### Results for crystals of space group R32: density, volume per atom, maximum zone-centre phonon frequency without LO shift and minimum optical phonon frequency

The table lists the density, volume per atom, maximum zone-centre phonon frequency without LO shift and minimum optical phonon frequency of 8 crystals of space group R32, calculated with PBE in SIESTA.

```
crystal  density (g/cm³)  volume per atom (Å³)  max. phonon at Γ, no LO shift (cm⁻¹)  min. optical phonon at Γ (cm⁻¹)
Li5As              1.845                  16.4                                427.33                           130.66
Li5Sb              2.344                  18.5                                372.00                           118.45
YAlO3              4.649                  11.7                                680.09                           114.79
ScGaO3             4.856                  11.1                                621.99                           159.66
MgSnO3             5.298                  12.0                                601.13                           185.78
YInO3              5.861                  14.3                                555.18                           127.85
Ni3S2              5.879                  13.6                                353.91                           184.69
MgHfO3             7.023                  11.9                                675.03                           138.99
```

Crystals with a higher maximum zone-centre phonon frequency without LO shift mostly have a smaller volume per atom. The tendency does not hold for Li5As and Ni3S2. With a maximum zone-centre phonon frequency without LO shift of 427.33 cm⁻¹ against 353.91 cm⁻¹, Li5As still has a volume per atom of 16.4 Å³, which is larger than the 13.6 Å³ of Ni3S2.

At the two ends of the volume per atom range are Li5Sb, with 18.5 Å³, and ScGaO3, with 11.1 Å³. Averaged over the 5 crystals that contain oxygen, the volume per atom is 12.2 Å³. For the rest it is 16.2 Å³.